For 10 point defects in crystals that contain yttrium, substitution energy, change in volume per atom, distance to the site's neighbours and density of states near the Fermi level were calculated with HSE06 in the unnamed code and are given in the table.

```
crystal  crystal structure                      defect  substitution energy (eV)  change in volume (%)  mean distance to neighbours (Å)  DOS within 0.4 eV of the Fermi level (states/eV per atom)
YB4                 P4/mbm  Al-doped, cell of 40 atoms                      5.32                   4.2                            1.952                                                      0.105
Y4TaN5                  I4  As-doped, cell of 40 atoms                      3.08                   3.5                            2.604                                                      0.175
Y4ScAs5               I4/m  Ti-doped, cell of 40 atoms                      1.74                  -1.1                            2.721                                                      0.108
YZrN2                 R-3m  Nb-doped, cell of 28 atoms                      1.67                  -0.9                            2.317                                                      0.179
YB6                  Pm-3m   C-doped, cell of 28 atoms                      1.49                  -0.7                            1.645                                                      0.109
Y4HfN5                I4/m   S-doped, cell of 30 atoms                      0.81                   3.1                            2.588                                                      0.145
Y5Si3             P6_3/mcm  Ga-doped, cell of 32 atoms                      0.51                   0.7                            3.218                                                      0.427
YC2                 I4/mmm   B-doped, cell of 24 atoms                      0.38                   1.1                            1.394                                                      0.220
YSi2              I4_1/amd  La-doped, cell of 30 atoms                     -0.28                   1.2                            3.129                                                      0.376
Y3SnC                Pm-3m   O-doped, cell of 35 atoms                     -3.79                  -1.1                            2.446                                                      0.430
```

Of the crystals listed, O-doped Y3SnC had the highest density of states near the Fermi level, 0.430 states/eV per atom, and Al-doped YB4 the lowest density of states near the Fermi level, 0.105 states/eV per atom. Where the substitution energy was higher, the density of states near the Fermi level was mostly lower. As-doped Y4TaN5 and C-doped YB6 did not fit the tendency. As-doped Y4TaN5 had the higher substitution energy, 3.08 eV against 1.49 eV, and still the higher density of states near the Fermi level, 0.175 states/eV per atom against 0.109 states/eV per atom. Only neutral defects were considered. Their energies assume exchange of atoms with the pure elements.